Table of volume per atom, density and band gap for crystals of space group P-4m2

For 19 crystals of space group P-4m2, the volume per atom, density and band gap given below were calculated with SCAN using GPAW.

```
crystal     volume per atom (Å³)  density (g/cm³)  band gap (eV)
GaAlSb2                    28.76             4.91            0.6
Si3C                       14.70             2.72            0.0
GaAlN2                     11.05             4.69            3.3
SiSnC2                     12.92             5.49            1.4
ZnHgSe2                    25.61             6.87            0.3
In2SbP                     29.75             5.34            0.0
Si3Ge                      20.65             3.15            0.6
Li2Zn2AsP                  16.18             4.29            1.3
YNbO4                      11.39             5.97            2.2
Si3Sn                      23.24             3.63            0.4
In2SbAs                    31.24             5.67            0.0
Si2GeC                     15.11             3.87            0.0
LuNbO4                     11.08             8.29            1.9
Mg2Cu2SnSb                 19.27             5.98            0.0
Ga2SbP                     24.24             5.00            0.4
Al2SbP                     24.48             3.50            0.9
KTiCuN2                    15.73             3.77            1.2
NaTiCuN2                   13.76             3.92            1.3
GaBAs2                     17.94             5.33            0.7
```

Of the crystals listed, In2SbAs has the largest volume per atom (31.24 Å³) and GaAlN2 the smallest volume per atom (11.05 Å³). Band gap and volume per atom tend to move in opposite directions, a larger band gap mostly going with a smaller volume per atom. Al2SbP departs from this: its band gap is larger than that of Si3C (0.9 eV against 0.0 eV), yet its volume per atom is larger (24.48 Å³ against 14.70 Å³). In the series Al2SbP 24.48 Å³, Ga2SbP 24.24 Å³, In2SbP 29.75 Å³, where one element moves down a group of the periodic table, the volume per atom does not change in one direction throughout.